## Crystals of space group R3m: band gap, density and volume per atom

We report here the band gap, density and volume per atom of 13 crystals of space group R3m, as calculated at the r2SCAN+D3(BJ) level in VASP.

```
crystal     band gap (eV)  density (g/cm³)  volume per atom (Å³)
ZnGeO3                0.0             5.43                  11.4
Ca3AsPO8              5.4             3.80                  11.9
InBPN                 0.3             5.15                  13.8
AlGa6As4N3            0.0             5.37                  17.4
NaGaSeS               0.8             4.28                  19.7
TiSeS                 0.2             4.24                  20.7
InAuIN                0.0             8.79                  21.4
SnP                   0.0             4.69                  26.5
TeCO                  3.0             3.19                  27.0
GaSbTe2Se             0.0             6.21                  28.1
Mg2PI                 1.6             2.91                  29.4
AlBiSb2Te6            0.0             6.50                  31.8
GaInTe2               0.5             5.51                  33.1
```

InAuIN shows the highest density (8.79 g/cm³) and Mg2PI the lowest (2.91 g/cm³). A larger band gap is, on the whole, accompanied by a lower density. The comparison of GaInTe2 with SnP runs counter to this trend. Although GaInTe2 has the larger band gap of the two (0.5 eV against 0.0 eV), its density is higher (5.51 g/cm³ against 4.69 g/cm³). The 3 crystals that contain indium have a mean density of 6.48 g/cm³, compared with 4.66 g/cm³ for the remainder.